Table of mean nearest-neighbour distance, band gap, maximum zone-centre phonon frequency without LO shift and minimum optical phonon frequency for crystals that contain chlorine

GPAW was used with LDA for all entries. The table holds mean nearest-neighbour distance, band gap, maximum zone-centre phonon frequency without LO shift and minimum optical phonon frequency. It covers 9 crystals that contain chlorine.

\begin{tabular}{lrrrrr}
\hline
crystal & structure & mean nearest-neighbour distance (Å) & band gap (eV) & max. phonon at Γ, no LO shift (cm⁻¹) & min. optical phonon at Γ (cm⁻¹) \\
\hline
Li6MgCl8 & Fm-3m & 2.48 & 6.052 & 419.6 & 122.55 \\
SrClF & half-Heusler & 2.75 & 5.797 & 245.3 & 121.48 \\
BaClF & half-Heusler & 2.91 & 5.808 & 218.6 & 102.09 \\
Na2ICl & R-3m & 2.88 & 2.975 & 201.2 & 85.14 \\
Na3ICl2 & P-6m2 & 2.85 & 2.297 & 240.7 & 59.52 \\
PbClF & half-Heusler & 2.77 & 3.554 & 211.0 & 51.16 \\
CuSbPCl & P3m1 & 2.51 & 0.399 & 323.0 & 45.25 \\
CsPbBr2Cl & P4/mmm & 3.06 & 1.141 & 149.3 & -46.21 \\
CaTlCl3 & cubic perovskite & 2.80 & 3.741 & 334.7 & -53.36 \\
\hline
\end{tabular}

The minimum optical phonon frequency and the band gap tend to rise together. A higher minimum optical phonon frequency usually comes with a larger band gap. Some crystals may not follow. An exception is Na3ICl2 compared with CaTlCl3. Its minimum optical phonon frequency is higher: 59.52 cm⁻¹ versus −53.36 cm⁻¹. Its band gap is smaller: 2.297 eV versus 3.741 eV. Averages help here. The 3 crystals that contain fluorine reach a mean band gap of 5.053 eV. The rest give a mean of 2.768 eV. The table lists frequencies as negative numbers in some rows. By convention, a negative value marks an imaginary frequency. So the structure is not stable in this form.